## Table of outward shift of the neighbours and maximum shift of a host atom for a set of point defects in crystals that contain aluminium

This table brings together the outward shift of the neighbours and maximum shift of a host atom of 12 point defects in crystals that contain aluminium. The numbers come from calculations with EAM in LAMMPS.

| crystal | crystal structure | defect | mean outward shift of neighbours (Å) | max. shift of a host atom (Å) |
|---|---|---|---|---|
| Al | hcp | Al vacancy, cell of 71 atoms | -0.01 | 0.040 |
| Al7Cu | C2/m | Al vacancy (site 2 of 4), cell of 31 atoms | -0.05 | 0.146 |
| AlCu | R-3m | Al-on-Cu antisite, cell of 32 atoms | 0.04 | 0.066 |
| Al3Ag | P-1 | Al-on-Ag antisite, cell of 32 atoms | 0.00 | 0.012 |
| Al3Ni | Cmmm | Ni vacancy, cell of 47 atoms | 0.02 | 0.053 |
| MgAl2 | P-3m1 | Mg vacancy, cell of 26 atoms | -0.04 | 0.106 |
| TiAl | P4/mmm | Ti vacancy, cell of 31 atoms | -0.02 | 0.053 |
| TiAl2 | I4_1/amd | Al vacancy (next to 8 Al and 4 Ti), cell of 23 atoms | -0.02 | 0.054 |
| Al2Co | CdI2 type | Al-on-Co antisite, cell of 27 atoms | 0.15 | 0.148 |
| TiAl3 | Cmmm | Al-on-Ti antisite, cell of 36 atoms | -0.01 | 0.017 |
| Al3CoNi2 | P-3m1 | Ni-on-Al antisite (next to 2 Co and 6 Ni), cell of 36 atoms | 0.05 | 0.082 |
| Al6Ag | C2/m | Al vacancy (next to 3 Ag and 9 Al), cell of 27 atoms | -0.07 | 0.101 |

Sorting by outward shift of the neighbours leaves the maximum shift of a host atom without a clear pattern. The 3 crystals that contain titanium have a mean maximum shift of a host atom of 0.041 Å, compared with 0.084 Å for the rest.